Calculated minimum direct gap and mean nearest-neighbour distance for crystals that contain aluminium

This table holds calculated minimum direct gap and mean nearest-neighbour distance for 13 crystals that contain aluminium. The method was TM, and the program VASP 6.6.1.

| crystal | minimum direct gap (eV) | mean nearest-neighbour distance (Å) |
|---|---|---|
| VAlO4 (Cmcm) | 3.2 | 1.7501 |
| AlN (P4_2/mnm) | 3.9 | 1.8630 |
| Al2O3 (R3m) | 4.2 | 1.8661 |
| AlGa2N3 (Imm2) | 2.5 | 1.9072 |
| ScAl5N6 (P3m1) | 2.9 | 1.9073 |
| AlAgO2 (R-3m) | 2.9 | 1.9664 |
| LuAl2BiO6 (P4/mmm) | 3.2 | 2.0053 |
| Al4SeC2S (I-4) | 1.5 | 2.0716 |
| AlP (zinc blende) | 3.6 | 2.3605 |
| Al2AsP (R3m) | 2.2 | 2.3833 |
| Al2GaAs2P (Imm2) | 1.7 | 2.3879 |
| AlAs (P4_2/mnm) | 1.6 | 2.4344 |
| AlSb (wurtzite) | 1.2 | 2.6576 |

The data indicate that a smaller minimum direct gap is usually found alongside a larger mean nearest-neighbour distance. Against the tendency, AlP shows a larger mean nearest-neighbour distance than AlGa2N3 (2.3605 Å against 1.9072 Å) together with a larger minimum direct gap (3.6 eV against 2.5 eV). Of all entries, AlSb has the largest mean nearest-neighbour distance (2.6576 Å) and VAlO4 the smallest (1.7501 Å). With a mean nearest-neighbour distance of 2.3605 Å, AlP is close to Al2AsP (2.3833 Å). The minimum direct gap of the two is nonetheless quite different, 3.6 eV for AlP and 2.2 eV for Al2AsP.